### Calculated net spin moment per atom and density of states near the Fermi level of films that contain nickel

For 9 films that contain nickel, the table gives the net spin moment per atom and density of states near the Fermi level as obtained from vdW-DF calculations carried out with SIESTA 5.4.2. These calculations start from structures relaxed with PBEsol, not with the method used for the properties themselves.

```
crystal        crystal structure                    film  net moment per atom (μB)  DOS within 0.2 eV of the Fermi level (states/eV per atom)
Fe3Co2Ni(110)             P4/mmm                   8.0 Å                       2.1                                                       0.70
FeNi(110)                 P4/mmm                  10.5 Å                       1.7                                                       0.88
MnNi3(311)            Cu3Au type                   6.3 Å                       1.3                                                       1.23
CoNi2(0001)            CdI2 type                  18.0 Å                       1.0                                                       1.23
AlFeNi2(110)                   –  8 Å, Fe at the surface                       0.9                                                       0.89
CoNi6(100)                  C2/m                   9.9 Å                       0.8                                                       1.41
CoNiRu(010)               P2_1/m                   6.4 Å                       0.6                                                       1.54
Ni2Pd(001)                  C2/c                   6.3 Å                       0.6                                                       1.78
CoNiB(110)                  Fmmm                   7.1 Å                       0.3                                                       0.98
```

Of the crystals listed, Fe3Co2Ni(110) has the largest net spin moment per atom, 2.1 μB, and CoNiB(110) the smallest, 0.3 μB. The net spin moment per atom and the density of states near the Fermi level run roughly against each other: a larger net spin moment per atom usually comes with a lower density of states near the Fermi level. An exception is found in CoNi6(100) and CoNiB(110), where the crystal with the larger net spin moment per atom, CoNi6(100) (0.8 μB against 0.3 μB), has the higher density of states near the Fermi level, 1.41 states/eV per atom against 0.98 states/eV per atom. Among the entries, 3 crystals contain iron. Their net spin moment per atom averages 1.6 μB, while the others average 0.8 μB.